## Table of minimum optical phonon frequency and lattice thermal conductivity at 300 K for crystals of space group R3m that contain nitrogen

Here are 10 crystals of space group R3m that contain nitrogen with their minimum optical phonon frequency and lattice thermal conductivity at 300 K. The values come from r2SCAN calculations run in the unnamed plane-wave code. The mean atomic mass column isn't a calculated result. It follows directly from the formula.

| crystal | mean atomic mass (u) | min. optical phonon at Γ (cm⁻¹) | lattice thermal conductivity at 300 K (W/(m K)) |
|---|---|---|---|
| Sc3AlInN5 | 34.7 | 104.3 | 9 |
| YSc3InN5 | 40.9 | 90.9 | 11 |
| Ge2SiN4 | 32.8 | 152.9 | 44 |
| AlIn4N5 | 55.6 | 55.4 | 47 |
| Al3GaInN5 | 33.6 | 74.9 | 82 |
| InN | 64.4 | 53.8 | 82 |
| AlGa4N5 | 37.6 | 91.6 | 126 |
| GaAl3N4 | 25.8 | 131.5 | 133 |
| GaN | 41.9 | 90.3 | 164 |
| AlN | 20.5 | 144.4 | 226 |

Crystals with a higher minimum optical phonon frequency mostly have a lower mean atomic mass, though not in every case. YSc3InN5 and Al3GaInN5 go against this. YSc3InN5 has the higher minimum optical phonon frequency of the two (90.9 cm⁻¹ against 74.9 cm⁻¹), yet its mean atomic mass is higher: 40.9 u against 33.6 u.

Going down the group in AlN 144.4 cm⁻¹, GaN 90.3 cm⁻¹, InN 53.8 cm⁻¹, the minimum optical phonon frequency falls at each step. Averaged over the 5 crystals that contain indium, the minimum optical phonon frequency is 75.9 cm⁻¹. For the rest it is 122.1 cm⁻¹.